Table: density of states near the Fermi level, formation energy, density and volume per atom for crystals that contain ruthenium

This table lists the density of states near the Fermi level, formation energy, density and volume per atom of 9 crystals that contain ruthenium. All values were calculated with PBEsol in VASP 6.6.1.

```
crystal     structure  DOS within 0.2 eV of the Fermi level (states/eV per atom)  formation energy (eV/atom)  density (g/cm³)  volume per atom (Å³)
SrRuO3           Imma                                                      0.500                      -1.911            6.581                 11.94
NiRuSi4        P4/mmm                                                      0.353                      -0.431            5.430                 13.87
Ru2MoSi6       I4/mmm                                                      0.518                      -0.423            6.598                 13.05
Cr2RuMoN4        Pmm2                                                      0.602                      -0.330            8.317                  8.91
NbRu3      Cu3Au type                                                      1.090                      -0.124           11.526                 14.27
Co5RuW2          Amm2                                                      0.888                      -0.103           13.612                 11.64
CoNi2Ru          R-3m                                                      1.376                       0.139           10.172                 11.32
CrRu3N4         P-6m2                                                      0.665                       0.205            9.355                  9.12
Cu5Ru            R-3m                                                      0.949                       0.536            9.100                 12.74
```

Which crystal has the highest formation energy? It is Cu5Ru, at 0.536 eV/atom. The lowest belongs to SrRuO3, at -1.911 eV/atom. Now compare density of states near the Fermi level and formation energy. Crystals with a higher density of states near the Fermi level mostly have a higher formation energy as well. This is a tendency, not a strict rule. The trend does not hold for every pair. Compare NbRu3 with CrRu3N4. The density of states near the Fermi level of NbRu3 is 1.090 states/eV per atom, that of CrRu3N4 is 0.665 states/eV per atom. But the formation energy of NbRu3 is lower, at -0.124 eV/atom against 0.205 eV/atom. Another exception is CoNi2Ru compared with Cu5Ru. The density of states near the Fermi level of CoNi2Ru is higher (1.376 states/eV per atom vs. 0.949 states/eV per atom). Its formation energy, however, is lower (0.139 eV/atom vs. 0.536 eV/atom).